# Mean nearest-neighbour distance and surface energy of films that contain oxygen

We calculated the mean nearest-neighbour distance and surface energy of 9 films that contain oxygen with MACE-MPA-0, using MACE. The table collects the results.

| crystal | crystal structure | film | mean nearest-neighbour distance (Å) | surface energy (J/m²) |
|---|---|---|---|---|
| LaCuSeO(100) | P4/nmm | 6.1 Å | 2.3518 | 0.80 |
| ZrO2(001) | I4_1/amd | 8.1 Å | 2.1090 | 1.10 |
| HfSnO4(100) | Cmmm | 13.6 Å | 2.0501 | 0.87 |
| MgZnO2(11-20) | P3m1 | 9.9 Å | 1.9513 | 1.13 |
| ZrTiO4(100) | Pmn2_1 | 7.9 Å | 1.8749 | 0.49 |
| CuScO2(10-10) | R-3m | 5.5 Å | 1.8475 | 1.21 |
| MgSiO3(100) | C2/m | 10.3 Å | 1.7871 | 0.86 |
| SiO2(110) | C222_1 | 13.0 Å | 1.5938 | 1.69 |
| CO2(001) | P4_12_12 | 9.9 Å | 1.3379 | −0.41 |

Sorting by surface energy does not bring the mean nearest-neighbour distance into any clear order. The mean nearest-neighbour distance ranges from 1.3379 Å for CO2(001) up to 2.3518 Å for LaCuSeO(100).